This table contains calculated values of the density of states near the Fermi level, maximum shift of a host atom and defect formation energy for 14 point defects in crystals that contain hafnium. The calculations were made with PBEsol in Quantum ESPRESSO.

```
crystal	crystal structure	defect	DOS within 0.4 eV of the Fermi level (states/eV per atom)	max. shift of a host atom (Å)	defect formation energy (eV)
Hf4CN3	Cmmm	Hf vacancy (next to 1 C and 5 N), cell of 31 atoms	0.21	0.12	3.4
Hf2TaC3	P-3m1	Hf vacancy, cell of 23 atoms	0.28	0.07	8.2
Zr3HfN4	R-3m	Zr-on-Hf antisite, cell of 32 atoms	0.30	0.03	0.0
ZrHfN2	P4/mmm	N vacancy (next to 4 Hf and 2 Zr), cell of 31 atoms	0.33	0.04	3.5
Zr2Hf2CN2	R3m	Hf interstitial, cell of 29 atoms	0.35	0.25	6.7
HfTiSi4	Amm2	Ti-on-Si antisite (site 3 of 4), cell of 30 atoms	0.38	0.10	1.3
ZrHfTi2N4	Pmmm	Hf vacancy, cell of 31 atoms	0.39	0.12	4.1
HfTiN2	P4/mmm	Ti vacancy, +2% biaxial strain in the (001) plane, cell of 31 atoms	0.39	0.14	2.8
Zr2Hf2C3	R3m	C vacancy (site 3 of 3), cell of 27 atoms	0.44	0.11	1.8
HfMoN2	P-6m2	N interstitial, cell of 37 atoms	0.44	0.66	2.4
Hf4N3	R3m	N vacancy (site 1 of 3), cell of 27 atoms	0.45	0.06	0.0
HfZn2	cubic Laves	Zn-on-Hf antisite, cell of 24 atoms	0.71	0.12	-0.2
Hf9W4S	P6_3/mmc	Hf-on-W antisite (next to 6 Hf and 6 W), cell of 28 atoms	0.83	0.04	0.9
Hf	hcp	H interstitial, cell of 37 atoms	0.88	0.08	-0.5
```

The Hf vacancy in Hf2TaC3 has the highest defect formation energy of the table, 8.2 eV, and the H interstitial in Hf the lowest, -0.5 eV. A tendency is seen for the defect formation energy to be lower in crystals whose density of states near the Fermi level is higher. The Hf vacancy in ZrHfTi2N4 does not follow this tendency. Compared with the Zr-on-Hf antisite in Zr3HfN4, it has the higher density of states near the Fermi level (0.39 states/eV per atom against 0.30 states/eV per atom), but the higher defect formation energy (4.1 eV against 0.0 eV). For the 4 crystals that contain carbon, the defect formation energy averages 5.0 eV. The remaining crystals average 1.4 eV. The energies listed are for neutral defects. Atoms are taken as exchanged with the pure elements.